Here you find calculated electron affinity and minimum direct gap for 12 films that contain tellurium. The method is PBEsol, and the program is the unnamed code.

| crystal | crystal structure | film | electron affinity (eV) | minimum direct gap (eV) |
|---|---|---|---|---|
| Hg2Pb3Te5(11-20) | – | 11 Å, Hg at the surface | 4.62 | 0.6 |
| Sn3Te2S(10-10) | P-3m1 | 7.5 Å | 4.45 | 0.6 |
| CdTe(110) | zinc blende | 20.6 Å | 4.20 | 1.0 |
| GeSn4Te2S3(010) | R3m | 6.2 Å | 4.18 | 0.5 |
| Ag2HgSiTe4(100) | I-42m | 6.3 Å | 4.13 | 1.0 |
| Zn2Cd2TeS3(11-20) | P3m1 | 10.1 Å | 3.99 | 1.2 |
| Ag2Te(010) | P2_1/c | 4.4 Å | 3.99 | 0.3 |
| Sc2Ge2Te4Se(010) | Cm | 11.5 Å | 3.95 | 1.1 |
| Zn4TeSe2S(11-20) | P3m1 | 8.0 Å | 3.59 | 2.0 |
| MgZnHgTe3(11-20) | P3m1 | 4.5 Å | 3.35 | 2.1 |
| Mg2TeS(11-20) | P3m1 | 6.4 Å | 3.14 | 2.6 |
| KAgTe(100) | P4/nmm | 7.1 Å | 2.60 | 1.1 |

The electron affinity spans from 2.60 eV for KAgTe(100) to 4.62 eV for Hg2Pb3Te5(11-20). As a rule, a larger electron affinity comes with a smaller minimum direct gap. There may be exceptions. The trend is not strict. For CdTe(110) the electron affinity is 4.20 eV, for Ag2Te(010) it is 3.99 eV. So CdTe(110) has the larger electron affinity. But the minimum direct gap of CdTe(110) (1.0 eV) is larger than that of Ag2Te(010) (0.3 eV).